**Table of degree of spin polarisation near the Fermi level and density of states near the Fermi level for crystals that contain oxygen**

In this exercise we work with 9 crystals that contain oxygen, whose degree of spin polarisation near the Fermi level and density of states near the Fermi level were computed at the r2SCAN level in the unnamed code. Only the mean atomic mass was obtained without calculation, simply from the formula.

```
crystal	structure	mean atomic mass (u)	degree of spin polarisation (%)	DOS within 0.2 eV of the Fermi level (states/eV per atom)
NbRuPb2O6	P4/mmm	70.44	86.1	0.213
Ba2FePbO6	Fm-3m	63.37	68.1	0.126
Ba2CoMoO6	Fm-3m	52.55	100.0	0.463
VSbO4	I-4m2	39.45	99.4	0.109
SrMn2BiO6	I4mm	50.25	100.0	0.110
Ba2Fe2Se2Cl2O	I4/mmm	70.13	97.2	0.278
Sr2RuSnO6	P4/mmm	49.10	91.8	0.192
BaZrFe2O6	P4/mmm	43.62	60.7	0.434
AlFeBi2O6	P4/mmm	59.68	34.6	0.121
```

For this set, knowing degree of spin polarisation near the Fermi level tells us little about mean atomic mass. Splitting the table helps. For the 4 crystals that contain iron, the mean degree of spin polarisation near the Fermi level is 65.2 %, and for the remaining ones it is 95.5 %.